Calculated minimum direct gaps of crystals that contain sodium

Here we summarize PBE calculations in CP2K of the minimum direct gaps for 15 crystals that contain sodium. The structures used here come from an earlier relaxation with PBEsol. The column with the mean atomic mass needs no calculation, since it follows from the formula.

| crystal | mean atomic mass (u) | minimum direct gap (eV) |
|---|---|---|
| Na6AlGaF12 (R-3m) | 23.1 | 5.74 |
| KNa2ScF6 (Fm-3m) | 24.4 | 5.16 |
| Na2LiS3 (Amm2) | 24.8 | 1.58 |
| K3NaCr2O8 (P-3m1) | 26.6 | 2.91 |
| Na2SrV4O12 (P4/nbm) | 27.9 | 2.99 |
| Na2ZrMoO6 (R3) | 32.9 | 2.05 |
| NaIO4 (I4_1/a) | 35.6 | 2.07 |
| NaYSO (P3m1) | 40.0 | 3.53 |
| Na2WO4 (spinel) | 42.0 | 5.10 |
| Na3Ag2Cl5 (Immm) | 46.2 | 2.12 |
| NaHf2SbO6 (I-42m) | 59.8 | 1.85 |
| NaLuHf2O6 (Pmm2) | 65.1 | 3.72 |
| NaBiS2 (Fdd2) | 74.0 | 0.92 |
| NaI (rock salt) | 74.9 | 3.74 |
| Cs2NaScI6 (Fm-3m) | 109.5 | 2.21 |

In this table, Na6AlGaF12 has the largest minimum direct gap, at 5.74 eV, and NaBiS2 the smallest, at 0.92 eV. Knowing the mean atomic mass of a crystal here tells you little about its minimum direct gap.